Calculated ionisation energy and electron affinity for sheets that contain molybdenum

For 11 sheets that contain molybdenum, the table gives the ionisation energy and electron affinity as calculated with PBE0@PBE in GPAW 26.7.0. The calculations start from crystal structures that PBE+D3(BJ) has already relaxed.

```
crystal,form,ionisation energy (eV),electron affinity (eV)
WMoTe4,single layer,5.249,2.9
MoTeSe,2 layers,4.636,3.0
WMoSe4,single layer,5.749,3.0
MoSe2,single layer,5.849,3.0
Mo2Se3S,2 layers,5.387,3.2
MoTeS,single layer,5.612,3.3
WMoS4,3 layers,5.787,3.6
MoS2,3 layers,5.840,3.7
Mo2SeS3,2 layers,6.217,3.8
CdMoTeO6,single layer,9.321,3.9
ZrMo2O8,single layer,10.371,4.6
```

Where the electron affinity is larger, the ionisation energy tends to be higher too. MoTeS and MoSe2 break the tendency. The electron affinity is larger for MoTeS (3.3 eV, against 3.0 eV), while the ionisation energy is lower for MoTeS (5.612 eV, against 5.849 eV). Likewise, Mo2Se3S has a larger electron affinity than WMoSe4 (3.2 eV against 3.0 eV), and still its ionisation energy of 5.387 eV is lower than the 5.749 eV we compute for WMoSe4. We find the highest ionisation energy for ZrMo2O8, at 10.371 eV, and the lowest ionisation energy for MoTeSe, at 4.636 eV.